Calculations with PBE, performed in GPAW, provide the formation energies of the 14 crystals of three elements shown below. The mean atomic mass is not a calculated result but follows directly from the chemical formula.

```
crystal	structure	mean atomic mass (u)	formation energy (eV/atom)
TiCrP	P-62m	43.6	-0.9613
Tl3AsSe3	R3m	132.1	-0.3065
Zn2SeS	R3m	60.4	-0.7556
MnFeB8	P2/m	19.7	-0.2193
NiPt4Si5	P3m1	97.9	-0.4600
ScAuTe2	P4/mmm	124.3	-0.4524
BiSbTe3	Cc	142.7	-0.0669
Li8SeS3	Pm-3m	19.2	-1.3260
TiVGe2	Cmmm	61.0	-0.2706
AgPdSi2	Cmcm	67.6	-0.0481
Mn6GeSn	P4/mmm	65.1	0.0829
Pd6SiGe2	P-62m	90.2	-0.5654
TiBiO3	R3m	61.0	-1.9544
Si3SnC4	P3m1	31.4	0.1316
```

No clear relation between the formation energy and the mean atomic mass is apparent in this table. A mean formation energy of -1.0621 eV/atom is found for the 3 crystals that contain titanium, against -0.3623 eV/atom for all others in the table. Values of the formation energy extend from 0.1316 eV/atom in the case of Si3SnC4 to -1.9544 eV/atom in the case of TiBiO3.